**Screening of crystals that contain magnesium: band gap and mean nearest-neighbour distance**

Calculations with PBEsol in CP2K provided the band gap and mean nearest-neighbour distance of 10 crystals that contain magnesium, which are presented in the following table. Unlike the other columns, the mean atomic mass is not a result of the calculations but is obtained from the formula of each crystal.

```
crystal,structure,mean atomic mass (u),band gap (eV),mean nearest-neighbour distance (Å)
K2MgH4,I4/mmm,15,2.1,2.17
CaMgC2O6,R-3,18,5.1,1.49
CaMg2,P6_3/mmc,30,0.0,3.23
MgMn,CsCl type,40,0.0,2.82
MgCdGeSnO6,R3,42,1.1,2.00
MgZn3S4,P3m1,44,2.1,2.34
MgHfO3,R-3,50,5.1,2.03
LiMg2Sc3In2,P-4m2,53,0.0,3.00
Lu2MgC2,P-3m1,80,0.0,2.44
LaMg,CsCl type,82,0.0,3.43
```

On the whole, a larger band gap is accompanied by a smaller mean nearest-neighbour distance. An exception is K2MgH4. Its band gap (2.1 eV) is larger than that of MgCdGeSnO6 (1.1 eV), yet its mean nearest-neighbour distance, 2.17 Å, is larger than the 2.00 Å of MgCdGeSnO6.